# Crystals that contain zinc: mean nearest-neighbour distance, elastic constant C11, Young's modulus and minimum optical phonon frequency

In this experiment the mean nearest-neighbour distance, elastic constant C11, Young's modulus and minimum optical phonon frequency of 9 crystals that contain zinc were computed with rigid-ion Morse, and LAMMPS was used for all runs. The table collects the results.

```
crystal,structure,mean nearest-neighbour distance (Å),C11 (GPa),Young's modulus (GPa),min. optical phonon at Γ (cm⁻¹)
SrZnO2,P4/mmm,2.4060,160,135,-234.0
Mg4ZnO5,R-3m,2.1107,312,258,112.8
Mg3ZnO4,P4/mmm,2.0994,314,259,145.6
Zn2Ni3O5,R-3m,2.0899,348,288,101.0
CaZn2O3,I4/mmm,2.0812,235,131,-100.3
ZrZnO3,R3c,2.0241,309,251,120.3
MgZn4O5,R3m,1.9643,216,100,54.7
MgZn5O6,P31m,1.9631,205,104,115.5
ZnO,P4_2/mnm,1.9458,142,81,58.3
```

The Young's modulus spans from 81 GPa for ZnO to 288 GPa for Zn2Ni3O5. As a rule, where the elastic constant C11 is higher, the Young's modulus is higher too. Compare MgZn4O5 with SrZnO2: although MgZn4O5 has the higher elastic constant C11, 216 GPa as opposed to 160 GPa, its Young's modulus (100 GPa) is lower than that of SrZnO2 (135 GPa). A remark on reading the table: imaginary phonon frequencies are written as negative numbers. If one occurs, the structure cannot be stable in this form.